The table below lists Fermi velocity, volume per atom and formation energy for 13 crystals with the rock-salt structure, calculated with PBE in Quantum ESPRESSO 7.5.

| crystal | mean Fermi velocity (×10⁵ m/s) | volume per atom (Å³) | formation energy (eV/atom) |
|---|---|---|---|
| YO | 8.404 | 14.0 | -2.7913 |
| HfP | 8.905 | 18.0 | -1.2331 |
| ScSb | 6.616 | 25.4 | -0.9490 |
| TiAs | 4.336 | 17.5 | -0.8310 |
| InSe | 8.093 | 25.9 | -0.4376 |
| InS | 7.471 | 23.0 | -0.4174 |
| CuO | 4.519 | 9.5 | -0.3931 |
| InTe | 9.334 | 30.9 | -0.3045 |
| VH | 2.958 | 7.7 | -0.1706 |
| VSi | 3.538 | 14.6 | 0.0004 |
| MoC | 5.816 | 10.4 | 0.0978 |
| WP | 5.477 | 15.3 | 0.3943 |
| NiC | 5.060 | 8.4 | 1.0341 |

Of all entries, InTe shows the highest Fermi velocity (9.334 ×10⁵ m/s) and VH the lowest (2.958 ×10⁵ m/s). Crystals with a higher Fermi velocity tend to have a larger volume per atom as well, though not in every case. Compare MoC and TiAs: Fermi velocity 5.816 ×10⁵ m/s and 4.336 ×10⁵ m/s, volume per atom 10.4 Å³ and 17.5 Å³. Here the crystal with the higher Fermi velocity has the smaller volume per atom, against the trend.